**Crystals of two elements: mean nearest-neighbour distance, formation energy and maximum zone-centre phonon frequency without LO shift**

Here you will find calculated values of the mean nearest-neighbour distance, formation energy and maximum zone-centre phonon frequency without LO shift for 14 crystals of two elements. The calculations were done with PBE+D3(BJ) in GPAW.

```
crystal  structure  mean nearest-neighbour distance (Å)  formation energy (eV/atom)  max. phonon at Γ, no LO shift (cm⁻¹)
WAs2        I4/mmm                                 2.66                       0.190                                   210
SbSe3       P4/mmm                                 2.83                       0.105                                   123
InTe           R3m                                 2.81                      -0.274                                   203
SrSi2       P6/mmm                                 2.67                      -0.371                                   424
Bi2Se3        R-3m                                 2.90                      -0.395                                   179
IrS2     CdI2 type                                 2.36                      -0.421                                   359
WSi2        I4/mmm                                 2.60                      -0.466                                   455
InSe         P-6m2                                 2.66                      -0.487                                   222
InS            R3m                                 2.53                      -0.610                                   291
NbSe2    CdI2 type                                 2.59                      -0.839                                   311
VS2      CdI2 type                                 2.34                      -0.988                                   447
HfSe2    CdI2 type                                 2.67                      -1.336                                   220
ZrSe2    CdI2 type                                 2.68                      -1.352                                   249
ScCl3          R-3                                 2.49                      -2.279                                   352
```

Of all crystals in the table, WSi2 has the highest maximum zone-centre phonon frequency without LO shift (455 cm⁻¹) and SbSe3 the lowest (123 cm⁻¹). There is a tendency, with some exceptions, for the maximum zone-centre phonon frequency without LO shift to be lower in crystals where the mean nearest-neighbour distance is larger. Compare SrSi2 with InS. Although SrSi2 has the larger mean nearest-neighbour distance (2.67 Å, against 2.53 Å for InS), its maximum zone-centre phonon frequency without LO shift of 424 cm⁻¹ is higher than the 291 cm⁻¹ of InS. WAs2 and SrSi2 are a useful pair to compare. Their mean nearest-neighbour distance is nearly equal, 2.66 Å and 2.67 Å, while the maximum zone-centre phonon frequency without LO shift differs clearly, 210 cm⁻¹ and 424 cm⁻¹.